Using UPET 0.3.1, PET-OMat-S calculations were carried out for 10 crystals of space group F-43m that contain tin. The table holds their calculated mean nearest-neighbour distance and elastic constant C44.

```json
[
  {"crystal": "LiMgAuSn", "mean nearest-neighbour distance (Å)": 2.891, "C44 (GPa)": 32.66},
  {"crystal": "CuAgAuSn", "mean nearest-neighbour distance (Å)": 2.867, "C44 (GPa)": 18.33},
  {"crystal": "MnAlNiSn", "mean nearest-neighbour distance (Å)": 2.733, "C44 (GPa)": 23.32},
  {"crystal": "CoCuAgSn", "mean nearest-neighbour distance (Å)": 2.719, "C44 (GPa)": 48.40},
  {"crystal": "Ni2AuSn", "mean nearest-neighbour distance (Å)": 2.700, "C44 (GPa)": 40.93},
  {"crystal": "Ni2AgSn", "mean nearest-neighbour distance (Å)": 2.691, "C44 (GPa)": 48.74},
  {"crystal": "NiCu2Sn", "mean nearest-neighbour distance (Å)": 2.619, "C44 (GPa)": 71.04},
  {"crystal": "Ni2CuSn", "mean nearest-neighbour distance (Å)": 2.591, "C44 (GPa)": 83.30},
  {"crystal": "HfNi4Sn", "mean nearest-neighbour distance (Å)": 2.575, "C44 (GPa)": 77.24},
  {"crystal": "NbNi4Sn", "mean nearest-neighbour distance (Å)": 2.547, "C44 (GPa)": 61.96}
]
```

- In general, the elastic constant C44 was lower where the mean nearest-neighbour distance was larger.
- An exception appeared between Ni2CuSn and NbNi4Sn. The mean nearest-neighbour distance was 2.591 Å for Ni2CuSn and 2.547 Å for NbNi4Sn, but the elastic constant C44 was 83.30 GPa and 61.96 GPa, so the elastic constant C44 of Ni2CuSn was higher.
- Down one group of the periodic table, the mean nearest-neighbour distance rose steadily: Ni2CuSn 2.591 Å, Ni2AgSn 2.691 Å, Ni2AuSn 2.700 Å.